## Crystals that contain aluminium: band gaps

Here are 8 crystals that contain aluminium with their band gaps. The values come from HSE06@PBE calculations run in GPAW 26.7.0. Before these calculations, the structures had been relaxed with PBEsol. Mean atomic mass comes from the formula alone, not from the calculations.

| crystal | band gap (eV) | mean atomic mass (u) |
|---|---|---|
| AlInS3 (R-3c) | 2.3 | 47.6 |
| AlGa7C2O8 (P1) | 4.3 | 37.1 |
| Al2GaIn5As8 (Pm) | 0.9 | 81.1 |
| Al2GaInN4 (P-42m) | 3.1 | 36.8 |
| Al7GaSb4As4 (Cm) | 1.1 | 65.3 |
| TaAlO4 (Pnc2) | 5.6 | 45.3 |
| Al3Ga3Sb2As2P2 (Pm) | 1.3 | 62.1 |
| AlIn2SbP2 (Imm2) | 1.0 | 73.4 |

- The largest band gap belongs to TaAlO4 (5.6 eV), the smallest to Al2GaIn5As8 (0.9 eV).
- Mean atomic mass and band gap tend to move in opposite directions here. The crystals with a higher mean atomic mass mostly show a smaller band gap.
- Compare TaAlO4 and Al2GaInN4: TaAlO4 has a mean atomic mass of 45.3 u and Al2GaInN4 one of 36.8 u, so TaAlO4 has the higher mean atomic mass. Its band gap is larger, though: 5.6 eV for TaAlO4, 3.1 eV for Al2GaInN4.
- Averaged over the 3 crystals that contain arsenic, the band gap is 1.1 eV. For the rest it is 3.3 eV.

Whether all of these crystals can be made is not something these calculations show. A few exist only on paper.